# Aluminium vacancies in crystals that contain ruthenium: defect formation energy and maximum shift of a host atom

For 9 aluminium vacancies in crystals that contain ruthenium, the defect formation energy and maximum shift of a host atom were calculated with MACE-MPA-0 in MACE. The results are listed in the table below.

```
crystal      crystal structure                                                defect  defect formation energy (eV)  max. shift of a host atom (Å)
TiNbAl2Ru4                R-3m                          Al vacancy, cell of 31 atoms                         4.364                          0.038
Al6CoRh2Ru3               Cmmm           Al vacancy (14-fold site), cell of 35 atoms                         3.822                          0.089
Al3CoRu2                  Cmmm           Al vacancy (14-fold site), cell of 23 atoms                         3.818                          0.111
Al2NiRu                 P4/mmm                          Al vacancy, cell of 31 atoms                         3.350                          0.046
Al4CoNiRu2                R-3m            Al vacancy (8-fold site), cell of 31 atoms                         3.223                          0.081
AlCoNiRu                 F-43m                          Al vacancy, cell of 31 atoms                         3.076                          0.223
Al4CuIrRu2                Pmmm  Al vacancy (next to 4 Cu and 4 Ru), cell of 31 atoms                         2.794                          0.150
Al2Ru                   I4/mmm                          Al vacancy, cell of 26 atoms                         2.006                          0.197
Al4CuRu                 P4/mmm                          Al vacancy, cell of 23 atoms                         1.690                          0.292
```

There is a general tendency for the defect formation energy to be lower where the maximum shift of a host atom is larger. Compare the Al vacancy in Al6CoRh2Ru3 (maximum shift of a host atom 0.089 Å, defect formation energy 3.822 eV) with the Al vacancy in Al2NiRu (maximum shift of a host atom 0.046 Å, defect formation energy 3.350 eV). The maximum shift of a host atom is larger for the Al vacancy in Al6CoRh2Ru3, but the defect formation energy is higher, contrary to the tendency. No crystal in the table exceeds the maximum shift of a host atom of the Al vacancy in Al4CuRu, which is 0.292 Å, and none falls below that of the Al vacancy in TiNbAl2Ru4, which is 0.038 Å.

Here the defects are neutral. In computing their energies, atoms are taken from or returned to the pure elements.